## Computed minimum direct gaps for crystals of four elements

For this table we took 13 crystals of four elements and ran PBEsol0 calculations in the unnamed code to get their minimum direct gaps. The geometries came from an earlier relaxation with PBEsol. We did not compute the mean atomic mass. We just read it off the chemical formula.

| crystal | mean atomic mass (u) | minimum direct gap (eV) |
|---|---|---|
| Sr2ZrTiO6 (Amm2) | 41.03 | 5.537 |
| Zr2Hf2SnO10 (R-3m) | 54.54 | 5.499 |
| LuScAl2O6 (I-42m) | 36.99 | 5.479 |
| Zr2Hf2GeO10 (R-3m) | 51.47 | 4.641 |
| Zr2Hf2TiO10 (R-3m) | 49.82 | 4.448 |
| ScAl2BiO6 (I-42m) | 40.39 | 4.439 |
| In2Ag3BiO6 (C2/m) | 71.52 | 3.887 |
| ZrTi2Pb3O9 (P4/mmm) | 63.50 | 3.722 |
| Ti2SnPb3O9 (P4/mmm) | 65.34 | 3.642 |
| Na2LiCuSe2 (P-6m2) | 45.73 | 2.154 |
| ZnCd2HgSe4 (Cm) | 100.83 | 1.237 |
| MgHg4Te4Se (R3m) | 141.60 | 0.580 |
| ZnHg4Te4Se (R3m) | 145.71 | 0.521 |

Of all the crystals, Sr2ZrTiO6 had the largest minimum direct gap, 5.537 eV, and ZnHg4Te4Se had the smallest minimum direct gap, 0.521 eV. As a tendency rather than a strict rule, the crystals with the higher mean atomic masses had the smaller minimum direct gaps. One exception was Zr2Hf2SnO10 against ScAl2BiO6. Zr2Hf2SnO10 had the higher mean atomic mass (54.54 u against 40.39 u), yet its minimum direct gap was larger, 5.499 eV against 4.439 eV. Among the 3 crystals that contain mercury, the average minimum direct gap was 0.779 eV, against 4.345 eV among all the others.